Minimum direct gap, electron affinity and ionisation energy, computed for sheets that contain bromine

This table covers 8 sheets that contain bromine. Their minimum direct gap, electron affinity and ionisation energy were calculated with HSE06@PBE using GPAW. The geometries used here come from an earlier relaxation with r2SCAN+D3(BJ).

```json
[
  {"crystal": "MoTe4Br", "form": "single layer", "minimum direct gap (eV)": 1.6, "electron affinity (eV)": 3.8, "ionisation energy (eV)": 5.39},
  {"crystal": "NbS2Br2", "form": "2 layers", "minimum direct gap (eV)": 2.5, "electron affinity (eV)": 3.4, "ionisation energy (eV)": 5.89},
  {"crystal": "Nb2SeS3Br4", "form": "single layer", "minimum direct gap (eV)": 2.3, "electron affinity (eV)": 3.6, "ionisation energy (eV)": 5.90},
  {"crystal": "IrBr3", "form": "2 layers", "minimum direct gap (eV)": 2.9, "electron affinity (eV)": 3.6, "ionisation energy (eV)": 6.50},
  {"crystal": "ZrPbBr6", "form": "2 layers", "minimum direct gap (eV)": 4.0, "electron affinity (eV)": 3.5, "ionisation energy (eV)": 7.48},
  {"crystal": "BiBr3", "form": "single layer", "minimum direct gap (eV)": 3.9, "electron affinity (eV)": 3.9, "ionisation energy (eV)": 7.72},
  {"crystal": "Bi2BrClO2", "form": "2 layers", "minimum direct gap (eV)": 3.9, "electron affinity (eV)": 4.6, "ionisation energy (eV)": 7.89},
  {"crystal": "CdBr2", "form": "turned 180°, Br over Br", "minimum direct gap (eV)": 4.2, "electron affinity (eV)": 3.7, "ionisation energy (eV)": 7.97}
]
```

Between MoTe4Br, at 1.6 eV, and CdBr2, at 4.2 eV, lie all other minimum direct gaps of the table. In most cases, a crystal whose minimum direct gap is larger also has a higher ionisation energy. Against the trend, ZrPbBr6 combines a larger minimum direct gap than Bi2BrClO2 (4.0 eV versus 3.9 eV) with a lower ionisation energy (7.48 eV versus 7.89 eV).